The table lists band gap, Young's modulus and mean nearest-neighbour distance for 10 crystals of 5 elements, all calculated with PBEsol in the unnamed code.

```json
[
  {"crystal": "BaAlBO3F2 (P-62c)", "band gap (eV)": 6.311, "Young's modulus (GPa)": 103.09, "mean nearest-neighbour distance (Å)": 1.730},
  {"crystal": "Cs3Rb3IBr2Cl3 (Cmm2)", "band gap (eV)": 4.110, "Young's modulus (GPa)": 22.02, "mean nearest-neighbour distance (Å)": 3.473},
  {"crystal": "MgZnAlCuTe4 (I-4)", "band gap (eV)": 1.325, "Young's modulus (GPa)": 52.49, "mean nearest-neighbour distance (Å)": 2.611},
  {"crystal": "LaAg2BiSe2O2 (P4mm)", "band gap (eV)": 0.456, "Young's modulus (GPa)": 83.79, "mean nearest-neighbour distance (Å)": 2.534},
  {"crystal": "Pb2BiSb3S6O6 (P1)", "band gap (eV)": 0.447, "Young's modulus (GPa)": 63.79, "mean nearest-neighbour distance (Å)": 2.226},
  {"crystal": "Zn3In3As2PTe3 (Cm)", "band gap (eV)": 0.324, "Young's modulus (GPa)": 65.73, "mean nearest-neighbour distance (Å)": 2.490},
  {"crystal": "AlGa2In3As3P3 (Cm)", "band gap (eV)": 0.203, "Young's modulus (GPa)": 89.68, "mean nearest-neighbour distance (Å)": 2.468},
  {"crystal": "Mg2CoNi4RhC2 (I4/mmm)", "band gap (eV)": 0.000, "Young's modulus (GPa)": 229.12, "mean nearest-neighbour distance (Å)": 2.047},
  {"crystal": "Cu3AgGe4P4S4 (R3m)", "band gap (eV)": 0.000, "Young's modulus (GPa)": 89.03, "mean nearest-neighbour distance (Å)": 2.241},
  {"crystal": "ZrHf2TiC2N2 (P4/mmm)", "band gap (eV)": 0.000, "Young's modulus (GPa)": 470.00, "mean nearest-neighbour distance (Å)": 2.186}
]
```

Range of Young's modulus: from 22.02 GPa for Cs3Rb3IBr2Cl3 up to 470.00 GPa for ZrHf2TiC2N2. Crystals with a larger mean nearest-neighbour distance tend to have a lower Young's modulus, though not in every case. Compared with Pb2BiSb3S6O6, LaAg2BiSe2O2 has a larger mean nearest-neighbour distance, 2.534 Å against 2.226 Å, and nevertheless a higher Young's modulus, 83.79 GPa against 63.79 GPa.